# Values of distance to the site's neighbours and change in volume per atom for point defects in crystals that contain indium

This table gives calculated distance to the site's neighbours and change in volume per atom for 9 point defects in crystals that contain indium. The calculations used MACE-MPA-0+D3(BJ) and were run in MACE.

| crystal | crystal structure | defect | mean distance to neighbours (Å) | change in volume (%) |
|---|---|---|---|---|
| Al2GaInSb4 | P-4m2 | 12.5% Ge | 2.5610 | −2.081 |
| Sc2Al2InN5 | R-3m | 25% Zr | 2.2531 | 1.185 |
| InSb | zinc blende | Sn-doped, cell of 32 atoms | 2.8438 | 0.364 |
| YAl2InN4 | P3m1 | 25% O, +3% biaxial strain in the (0001) plane | 2.2555 | 1.970 |
| ZnIn2S4 | R3m | 6.25% Sb | 2.7978 | 1.837 |
| GaInAs2 | R3m | Cd-doped, cell of 28 atoms | 2.6056 | 0.024 |
| InAs | zinc blende | 25% Nb | 2.5050 | −3.482 |
| GaInSe2 | P-6m2 | Zn-doped, cell of 32 atoms | 2.5193 | −0.631 |
| InCuSe2 | I-42d | 25% Fe | 2.4048 | 0.560 |

For the crystals listed, the distance to the site's neighbours varies without any clear dependence on the change in volume per atom. Values of the change in volume per atom extend from 1.970 % in the case of YAl2InN4 with 25% O to −3.482 % in the case of InAs with 25% Nb.